### Longitudinal speed of sound and bulk modulus of crystals that contain phosphorus

The table lists the longitudinal speed of sound and bulk modulus of 9 crystals that contain phosphorus, calculated with PBEsol in the unnamed code.

```
crystal	structure	longitudinal speed of sound (km/s)	bulk modulus (GPa)
Li2CuPS4	I-4	5.251	48
Ba3BPO3	P6_3/mmc	4.304	49
AlTlAsP	Pmm2	4.306	63
GaInAsP	R3m	4.724	65
AlGaSbP	I-4m2	5.212	66
Al3SbAsP	Imm2	5.747	69
Al4SbAsP2	Cm	6.141	73
Al2Ga4As3P3	P3m1	5.713	77
FeP2	Pnnm	8.935	201
```

In general, the bulk modulus is higher where the longitudinal speed of sound is higher. Although Li2CuPS4 has a higher longitudinal speed of sound than AlTlAsP (5.251 km/s and 4.306 km/s), its bulk modulus of 48 GPa is lower than the 63 GPa of AlTlAsP. The highest and lowest values of the longitudinal speed of sound are those of FeP2 (8.935 km/s) and Ba3BPO3 (4.304 km/s). Calculations of this kind do not establish whether all of these crystals can be synthesized, and some of them exist only hypothetically.